## Crystals with the rock-salt structure, calculated density and volume per atom

Calculated density and volume per atom for 19 crystals with the rock-salt structure. Method PBE, program VASP. The mean atomic mass column comes from the formula, not from the calculations.

```
crystal  density (g/cm³)  mean atomic mass (u)  volume per atom (Å³)
BiTe                8.14                 168.3                  34.3
InTe                6.46                 121.2                  31.2
BiSe                8.16                 144.0                  29.3
BiS                 7.59                 120.5                  26.4
YZn                 4.92                  77.1                  26.0
SbAs                6.54                  98.3                  25.0
GaCd                6.33                  91.1                  23.9
MoSb                8.60                 108.9                  21.0
PbO                10.21                 111.6                  18.2
MgS                 2.63                  28.2                  17.8
GaP                 4.87                  50.3                  17.2
LiCl                2.07                  21.2                  17.0
BTe                 6.96                  69.2                  16.5
PrO                 8.29                  78.5                  15.7
CoW                13.91                 121.4                  14.5
CuP                 5.51                  47.3                  14.2
AuB                13.29                 103.9                  13.0
BePt               13.34                 102.0                  12.7
ZnC                 6.04                  38.7                  10.6
```

In most rows a higher density goes with a higher mean atomic mass. PrO and InTe go against the trend. Density: 8.29 g/cm³ and 6.46 g/cm³. Mean atomic mass: 78.5 u and 121.2 u, so the mean atomic mass of PrO is lower. The volume per atom of InTe is 31.2 Å³, that of PrO is 15.7 Å³. This is why InTe ends up less dense than PrO despite its heavier atoms.